The band gap and volume per atom of 13 crystals that contain caesium follow. They were calculated with the unnamed plane-wave code, using PBEsol.

```
crystal     structure  band gap (eV)  volume per atom (Å³)
CsBiF4           R-3m          4.605                 19.56
CsRbF2         P4/mmm          5.174                 24.44
CsErSe3S         Aem2          0.000                 27.25
Cs4Ag3AuO4       Fmm2          1.367                 26.20
CsRe2P2        I4/mmm          0.000                 21.83
Cs2NaCuO2        C2/m          1.024                 29.58
CsPH2O4          P2_1          5.284                 14.54
CsVF4           P-62m          0.000                 17.28
Cs2Ca2AsP        P4mm          1.576                 34.53
CsYGa4H4         P2/m          0.000                 15.74
Cs2ScInBr6      Fm-3m          2.059                 36.97
Cs2AuPCl6      P4/mmm          0.000                 26.52
Cs2Pb2O3         R-3m          1.212                 26.74
```

The volume per atom does not predict the band gap here. No clear tendency is visible. Of all entries, Cs2ScInBr6 has the largest volume per atom: 36.97 Å³. At the other end is CsPH2O4, with 14.54 Å³.